Crystals that contain hafnium: density and mean nearest-neighbour distance

Logged here are 10 crystals that contain hafnium with their density and mean nearest-neighbour distance, computed at the PBE+SOC level using the unnamed plane-wave code.

```
crystal	structure	density (g/cm³)	mean nearest-neighbour distance (Å)
HfSi2O6	C2	3.76	1.67
ZrHf2TiO8	C222	6.30	2.02
HfSiC2	P6_3mc	7.21	1.96
HfTi2N3	P2/m	8.42	2.16
HfTi2N3	P2_1/m	8.43	2.13
HfTi2N3	P-3m1	8.45	2.16
Hf3TiO8	I-42m	8.81	1.98
HfH2	I4/mmm	11.44	2.05
HfC	rock salt	12.61	2.32
HfN	rock salt	13.61	2.27
```

Of the crystals listed, HfN has the highest density, at 13.61 g/cm³, whilst HfSi2O6 has the lowest, at 3.76 g/cm³. On the whole, crystals with a higher density also have a larger mean nearest-neighbour distance. The tendency is not without exceptions. Compare Hf3TiO8 and HfTi2N3 (P2/m). Although Hf3TiO8 has the higher density (8.81 g/cm³, with 8.42 g/cm³ for HfTi2N3 (P2/m)), its mean nearest-neighbour distance is smaller, at 1.98 Å against 2.16 Å. The 3 crystals that contain oxygen have a mean density of 6.29 g/cm³, against 10.02 g/cm³ for the others.